## Computed defect formation energy, outward shift of the neighbours and maximum shift of a host atom across nitrogen vacancies

We report the defect formation energy, outward shift of the neighbours and maximum shift of a host atom of 10 nitrogen vacancies, calculated at the MACE-MPA-0+D3(BJ) level with MACE 0.3.16.

| crystal | crystal structure | defect | defect formation energy (eV) | mean outward shift of neighbours (Å) | max. shift of a host atom (Å) |
|---|---|---|---|---|---|
| AlGa2N3 | P3m1 | N vacancy (site 5 of 6), cell of 35 atoms | 3.5 | -0.1 | 0.1 |
| GaInN2 | R3m | N vacancy (next to 1 Ga and 3 In), cell of 27 atoms | 1.0 | -0.1 | 0.2 |
| Ga2InN3 | P6_3mc | N vacancy (next to 1 Ga and 3 In), cell of 35 atoms | 1.1 | -0.1 | 0.2 |
| Si4GeSnN8 | Pm | N vacancy (site 7 of 8), cell of 27 atoms | 1.2 | 0.0 | 0.2 |
| Cu3N | ReO3 type | N vacancy, cell of 31 atoms | 0.5 | -0.1 | 0.1 |
| Sc3Al2N5 | C2/m | N vacancy (site 1 of 3), cell of 29 atoms | 3.6 | 0.1 | 0.2 |
| Ge2SiN4 | R3m | N vacancy (site 3 of 4), cell of 27 atoms | 4.0 | 0.0 | 0.0 |
| ScAl6GaN8 | C2/m | N vacancy (next to 4 Al, 1 Ga and 1 Sc), cell of 47 atoms | 3.9 | 0.0 | 0.4 |
| GaAlN2 | Pm | N vacancy (site 3 of 8), cell of 31 atoms | 3.6 | -0.1 | 0.1 |
| ScAl2In3N6 | P3m1 | N vacancy (site 6 of 6), cell of 35 atoms | 0.7 | -0.2 | 0.2 |

The defect formation energy ranges from 0.5 eV for the N vacancy in Cu3N to 4.0 eV for the N vacancy in Ge2SiN4. As a general tendency, the outward shift of the neighbours is larger in crystals whose defect formation energy is higher. The N vacancy in GaAlN2 and the N vacancy in Si4GeSnN8 go against this trend: the N vacancy in GaAlN2 has the higher defect formation energy of the two (3.6 eV against 1.2 eV), yet its outward shift of the neighbours is smaller (-0.1 Å against 0.0 Å). The mean defect formation energy comes to 0.9 eV across the 3 crystals that contain indium, and to 2.9 eV across the others. Energies are given for neutral defects, where atoms are exchanged with the pure elements.